Computed volume per atom, minimum optical phonon frequency and maximum zone-centre phonon frequency without LO shift for crystals of three elements

For 9 crystals of three elements I calculated volume per atom, minimum optical phonon frequency and maximum zone-centre phonon frequency without LO shift with MACE-MPA-0. The runs were done in MACE, and the results are in the table. Mean atomic mass is fixed by composition and is listed for reference, not as a result.

```
crystal	volume per atom (Å³)	min. optical phonon at Γ (cm⁻¹)	mean atomic mass (u)	max. phonon at Γ, no LO shift (cm⁻¹)
HfTiC2 (R-3m)	11.455	179.09	62.6	686.98
MnPt3O8 (C2/m)	11.144	128.46	64.0	611.42
ScVAl2 (Pmmm)	16.648	114.08	37.5	296.79
Ir3WO8 (Immm)	11.401	97.92	74.0	659.44
NiMoP2 (P6_3/mmc)	13.298	93.45	54.1	300.10
InAg2Au (Heusler)	18.983	80.51	131.9	130.52
Fe2Co3Ni (P3m1)	11.368	59.54	57.9	238.73
FePtSe2 (P-3m1)	17.460	-43.37	102.2	161.13
Hf3Cr3C4 (P3m1)	12.362	-59.52	74.0	556.12
```

Of all entries, InAg2Au has the largest volume per atom, at 18.983 Å³. MnPt3O8 has the smallest, at 11.144 Å³. Sorting by volume per atom roughly reverses the order by maximum zone-centre phonon frequency without LO shift, with a larger volume per atom usually meaning a lower maximum zone-centre phonon frequency without LO shift. Compare Hf3Cr3C4 with Fe2Co3Ni: volume per atom 12.362 Å³ against 11.368 Å³, so Hf3Cr3C4 has the larger volume per atom. Its maximum zone-centre phonon frequency without LO shift, 556.12 cm⁻¹, is still higher than the 238.73 cm⁻¹ of Fe2Co3Ni. Another case of this kind concerns HfTiC2 and MnPt3O8. Of the two, HfTiC2 has the larger volume per atom, 11.455 Å³ as opposed to 11.144 Å³, whereas its maximum zone-centre phonon frequency without LO shift is higher: 686.98 cm⁻¹ against 611.42 cm⁻¹ for MnPt3O8. Read the minus signs in the phonon frequencies as imaginary frequencies. Where they appear, the structure is not stable in the form used for the calculation.